# Computed outward shift of the neighbours and defect formation energy for a set of phosphorus vacancies in crystals that contain phosphorus

Below we give the outward shift of the neighbours and defect formation energy for 10 phosphorus vacancies in crystals that contain phosphorus, as calculated with MACE-MPA-0 in MACE.

\begin{tabular}{lrrrr}
\hline
crystal & crystal structure & defect & mean outward shift of neighbours (Å) & defect formation energy (eV) \\
\hline
BaPd2AsP & P4/mmm & P vacancy, cell of 29 atoms & -0.066 & 1.3 \\
ZrFe4P2 & P4\_2/mnm & P vacancy, cell of 27 atoms & -0.074 & 3.5 \\
AlGaIn2P4 & Cm & P vacancy (site 7 of 8), cell of 31 atoms & -0.293 & 1.8 \\
ZrRuP & P-62m & P vacancy (next to 6 Ru and 3 Zr), cell of 26 atoms & -0.031 & 2.7 \\
LiLaSnP2 & Pmmm & P vacancy, cell of 29 atoms & -0.485 & 0.6 \\
RuP4 & P-1 & P vacancy (site 6 of 6), cell of 29 atoms & -0.078 & 2.2 \\
Al6InP7 & R3m & P vacancy (site 5 of 7), cell of 41 atoms & -0.309 & 3.6 \\
WP & WC type & P vacancy, cell of 35 atoms & 0.008 & 1.4 \\
B6P & R-3m & P vacancy, cell of 27 atoms & 0.081 & 4.0 \\
Al3Ga2P5 & Cm & P vacancy (site 1 of 5), cell of 29 atoms & -0.359 & 3.0 \\
\hline
\end{tabular}

The highest defect formation energy belongs to the P vacancy in B6P (4.0 eV) and the lowest defect formation energy to the P vacancy in LiLaSnP2 (0.6 eV). No systematic connection between outward shift of the neighbours and defect formation energy appears in these data. The defects here are neutral. Their energies assume that atoms are exchanged with the pure elements.